Density, transverse speed of sound and elastic constant C12 for a set of crystals that contain tungsten: calculated values

This section reports calculated density, transverse speed of sound and elastic constant C12 for 10 crystals that contain tungsten. All values were obtained with PBEsol as implemented in the unnamed code.

\begin{tabular}{lrrrr}
\hline
crystal & structure & density (g/cm³) & transverse speed of sound (km/s) & C12 (GPa) \\
\hline
AlWMo2 & P4\_2/mmc & 11.2 & 3.5 & 140.6 \\
WSi3C4 & P3m1 & 6.0 & 4.9 & 132.7 \\
Ta2IrW & Heusler & 19.0 & 2.5 & 212.3 \\
TaRuWMo & F-43m & 15.1 & 2.8 & 203.3 \\
Ti5Ru4W & P4/mmm & 9.5 & 3.4 & 150.4 \\
Nb5WMo4 & P4/mmm & 10.5 & 2.9 & 155.4 \\
TaVWC2 & R3m & 13.0 & 3.5 & 149.7 \\
ZrWN2 & P-3m1 & 11.6 & 4.0 & 230.0 \\
CdWN2 & P6\_3/mmc & 12.0 & 2.5 & 170.8 \\
Cs2WCl6 & Fm-3m & 4.2 & 1.2 & 8.8 \\
\hline
\end{tabular}

At the two ends of the range in elastic constant C12 are Cs2WCl6, with 8.8 GPa, and ZrWN2, with 230.0 GPa. A higher elastic constant C12 mostly goes together with a higher density in this table. Not every pair follows the trend, however. Ti5Ru4W has a higher elastic constant C12 than AlWMo2, with 150.4 GPa compared with 140.6 GPa, but its density of 9.5 g/cm³ is lower than the 11.2 g/cm³ of AlWMo2.